### Computed distance to the site's neighbours, substitution energy and maximum gap near the Fermi level for a set of gallium-doped crystals

For 10 gallium-doped crystals, the distance to the site's neighbours, substitution energy and maximum gap near the Fermi level were determined by calculation. The method was r2SCAN and the code was VASP 6.6.1.

| crystal | crystal structure | defect | mean distance to neighbours (Å) | substitution energy (eV) | max. gap near the Fermi level (eV) |
|---|---|---|---|---|---|
| MgZnO2 | P3m1 | Ga-doped, cell of 36 atoms | 1.8906 | 0.425 | 2.2 |
| ZnGeO3 | R3c | Ga-doped, cell of 40 atoms | 1.9471 | 0.699 | 2.1 |
| CdGeO3 | R-3c | Ga-doped, cell of 40 atoms | 1.9840 | 0.977 | 2.0 |
| GeSn3O8 | Cmmm | Ga-doped, cell of 24 atoms | 1.9987 | 1.569 | 2.0 |
| Si3Sn | P-4m2 | Ga-doped, cell of 32 atoms | 2.4060 | −0.100 | 0.3 |
| SiGe | zinc blende | Ga-doped, cell of 32 atoms | 2.4263 | 0.146 | 0.8 |
| Cu2HgSiS4 | Pmn2_1 | Ga-doped, cell of 32 atoms | 2.4642 | 0.080 | 0.6 |
| Al3BiSbAs | P3m1 | Ga-doped, cell of 24 atoms | 2.5979 | 0.133 | 0.3 |
| CdAs2 | I4_122 | Ga-doped, cell of 24 atoms | 2.6352 | 0.548 | 0.3 |
| Ru4Si3Ge | R3 | Ga-doped, cell of 32 atoms | 2.7368 | −0.167 | 0.2 |

Of the crystals considered, Ga-doped GeSn3O8 has the highest substitution energy, at 1.569 eV, whereas Ga-doped Ru4Si3Ge has the lowest, at −0.167 eV. In broad terms, the maximum gap near the Fermi level tends to be larger where the substitution energy is higher. Comparing Ga-doped CdGeO3 with Ga-doped MgZnO2 illustrates a departure from the trend. With a substitution energy of 0.977 eV against 0.425 eV, Ga-doped CdGeO3 might be expected to follow the pattern, yet its maximum gap near the Fermi level of 2.0 eV is smaller than the 2.2 eV found for Ga-doped MgZnO2. The 4 crystals that contain oxygen have a mean substitution energy of 0.917 eV, compared with 0.107 eV for the remainder.